Below are density and volume per atom for 16 crystals of two elements. The values come from HSE06 calculations run in the unnamed code.

```
crystal	structure	density (g/cm³)	volume per atom (Å³)
Ni2Mo	Immm	9.9	11.881
Au2Pt	Immm	19.6	16.674
NiGe	P6/mmm	7.9	13.811
Ta3Pd	Pm-3n	15.7	17.207
Nb4Al3	P6/mmm	6.5	16.563
BiO2	C2/c	9.2	14.543
CdSe	R3m	5.5	28.999
BeO	P4_2/mnm	2.9	7.074
BaSn2	CdI2 type	5.8	35.692
Ta3Rh	Pm-3n	15.9	16.881
Cd2Cu	antifluorite	7.7	20.759
Nb2C	P-31m	7.9	13.810
PtRh2	Immm	15.8	14.028
HfO2	Pca2_1	10.5	11.136
Ga4C3	R-3m	6.1	12.326
MgS	zinc blende	2.1	22.701
```

In this table, volume per atom and density show no clear relation. The density follows from two numbers. Divide the mean atomic mass (u) by the volume per atom (Å³) and multiply by 1.6605 for g/cm³.